For 12 crystals that contain tantalum I calculated the transverse speed of sound, Young's modulus, formation energy and density with r2SCAN, using the unnamed code. The results are in the table.

```json
[
  {"crystal": "Ta4GeC3", "structure": "P-43m", "transverse speed of sound (km/s)": 1.564, "Young's modulus (GPa)": 75, "formation energy (eV/atom)": 0.007, "density (g/cm³)": 10.715},
  {"crystal": "TaNbBi2", "structure": "Imm2", "transverse speed of sound (km/s)": 1.851, "Young's modulus (GPa)": 115, "formation energy (eV/atom)": 0.404, "density (g/cm³)": 12.527},
  {"crystal": "Ta4NbMo", "structure": "C2/m", "transverse speed of sound (km/s)": 2.151, "Young's modulus (GPa)": 180, "formation energy (eV/atom)": -0.064, "density (g/cm³)": 14.338},
  {"crystal": "BaTaO3", "structure": "cubic perovskite", "transverse speed of sound (km/s)": 3.325, "Young's modulus (GPa)": 252, "formation energy (eV/atom)": -3.139, "density (g/cm³)": 8.878},
  {"crystal": "TaPt4", "structure": "I4/m", "transverse speed of sound (km/s)": 2.167, "Young's modulus (GPa)": 259, "formation energy (eV/atom)": -0.593, "density (g/cm³)": 20.492},
  {"crystal": "Ta8Ni3Pt", "structure": "P422", "transverse speed of sound (km/s)": 2.563, "Young's modulus (GPa)": 271, "formation energy (eV/atom)": -0.310, "density (g/cm³)": 15.743},
  {"crystal": "Hf3TaSiGe", "structure": "Aem2", "transverse speed of sound (km/s)": 3.019, "Young's modulus (GPa)": 277, "formation energy (eV/atom)": -0.688, "density (g/cm³)": 12.499},
  {"crystal": "Hf3TaSiC", "structure": "Aem2", "transverse speed of sound (km/s)": 3.070, "Young's modulus (GPa)": 302, "formation energy (eV/atom)": -0.458, "density (g/cm³)": 13.115},
  {"crystal": "Ta2VB6", "structure": "R-3m", "transverse speed of sound (km/s)": 4.715, "Young's modulus (GPa)": 540, "formation energy (eV/atom)": -0.697, "density (g/cm³)": 10.081},
  {"crystal": "Ta3Mo3C4N2", "structure": "P2", "transverse speed of sound (km/s)": 4.375, "Young's modulus (GPa)": 554, "formation energy (eV/atom)": -0.573, "density (g/cm³)": 11.735},
  {"crystal": "TaNb2N3", "structure": "R32", "transverse speed of sound (km/s)": 4.786, "Young's modulus (GPa)": 582, "formation energy (eV/atom)": -1.336, "density (g/cm³)": 10.445},
  {"crystal": "TaN", "structure": "WC type", "transverse speed of sound (km/s)": 4.144, "Young's modulus (GPa)": 626, "formation energy (eV/atom)": -1.333, "density (g/cm³)": 15.033}
]
```

As a rule in this table, a higher transverse speed of sound goes together with a higher Young's modulus. BaTaO3 and Ta8Ni3Pt go against this. BaTaO3 has the higher transverse speed of sound of the two, 3.325 km/s compared with 2.563 km/s, but its Young's modulus, 252 GPa, is lower than the 271 GPa of Ta8Ni3Pt.

Among the entries, 3 crystals contain nitrogen. Their mean Young's modulus is 587 GPa, while the others average 252 GPa. TaN has the highest Young's modulus in the table, 626 GPa, and Ta4GeC3 has the lowest Young's modulus, 75 GPa.